# Shortest interatomic distance and band gap across crystals that contain lithium, as calculated

Using PBEsol as implemented in the unnamed code, we computed the shortest interatomic distance and band gap of 10 crystals that contain lithium, and the table shows them side by side.

```
crystal     structure  shortest distance (Å)  band gap (eV)
LiAl3      Cu3Au type                  2.829           0.00
Li2Ca     cubic Laves                  3.067           0.00
Li3N           P6/mmm                  1.922           1.09
Li2MnBr4         Cmmm                  2.651           1.50
LiNbO2       P6_3/mmc                  2.105           1.66
Li3VS4          P-43m                  2.142           1.90
Li2O2        P6_3/mmc                  1.523           2.20
LiC              Immm                  1.257           3.16
Li2NiO2         P-3m1                  1.889           3.35
CsLiWO4           I-4                  1.781           4.84
```

Where the band gap is larger, the shortest interatomic distance is usually smaller. Li3VS4 and Li3N do not fit the pattern. The band gap of Li3VS4, 1.90 eV, is larger than that of Li3N, 1.09 eV, but its shortest interatomic distance is larger: 2.142 Å versus 1.922 Å. Li2NiO2 and Li2O2 break the pattern as well. At 3.35 eV, Li2NiO2 has the larger band gap of the two, compared with 2.20 eV for Li2O2, and its shortest interatomic distance is nevertheless larger, at 1.889 Å against 1.523 Å. A mean band gap of 3.01 eV for the 4 crystals that contain oxygen stands against 1.27 eV for all the others.

Band gaps calculated with PBEsol are usually smaller than measured ones.